Band gap and lattice parameter a of crystals of space group P3m1 that contain tellurium: calculated values

Listed below are 9 crystals of space group P3m1 that contain tellurium with their band gap and lattice parameter a, calculated in VASP at the LAK level. The mean atomic mass requires no calculation. It is fixed by the formula.

| crystal | mean atomic mass (u) | band gap (eV) | a (Å) |
|---|---|---|---|
| Cd2TeSe | 107.8 | 0.739 | 4.5700 |
| Hg2TeSe | 151.9 | 0.000 | 4.6112 |
| Pb2TeSe | 155.2 | 1.570 | 5.4172 |
| CdHg2Te3 | 149.4 | 0.000 | 4.7519 |
| Cd6Te3Se2S | 103.9 | 0.578 | 4.5376 |
| Mn2TeSe | 79.1 | 0.928 | 4.4041 |
| Zn2TeSe | 84.3 | 1.156 | 4.2229 |
| BaTiTe3 | 113.6 | 0.442 | 4.9836 |
| MgZnTe2 | 86.2 | 1.895 | 4.4960 |

The lattice parameter a ranges from 4.2229 Å for Zn2TeSe to 5.4172 Å for Pb2TeSe. Ordering the crystals by lattice parameter a shows that the mean atomic mass is generally higher where the lattice parameter a is larger. BaTiTe3 and Hg2TeSe depart from this tendency. The lattice parameter a of BaTiTe3 is larger (4.9836 Å against 4.6112 Å), but its mean atomic mass is lower (113.6 u against 151.9 u). The lattice parameter a of Cd2TeSe, 4.5700 Å, is close to that of Hg2TeSe, 4.6112 Å. Their mean atomic masses differ clearly: 107.8 u against 151.9 u.